Band gaps of crystals of space group P3m1

For 9 crystals of space group P3m1, band gaps were calculated with HSE06@PBE in GPAW, and the table gives the results. The crystal structures were relaxed beforehand with rev-vdW-DF2. The mean atomic mass is not a calculated result but follows from the formula.

| crystal | mean atomic mass (u) | band gap (eV) |
|---|---|---|
| GaIn7TeSe7 | 97.12 | 0.6 |
| HgPb2I6 | 152.93 | 1.9 |
| W3MoTe4Se4 | 122.81 | 0.7 |
| WMoTe3Se | 123.59 | 1.0 |
| GaIn3Se4 | 91.26 | 0.9 |
| Mo2TeS3 | 69.28 | 0.9 |
| Ge3SnI8 | 112.65 | 2.2 |
| PtSO | 81.05 | 1.4 |
| AlBN2 | 16.45 | 2.0 |

No clear link between mean atomic mass and band gap appears here. Split by whether they contain selenium, the crystals give mean band gaps of 0.8 eV for the 4 that do and 1.7 eV for the others. Of all entries, Ge3SnI8 has the largest band gap (2.2 eV) and GaIn7TeSe7 the smallest (0.6 eV).

These calculations do not show whether all of these crystals can be made, and some exist only on paper.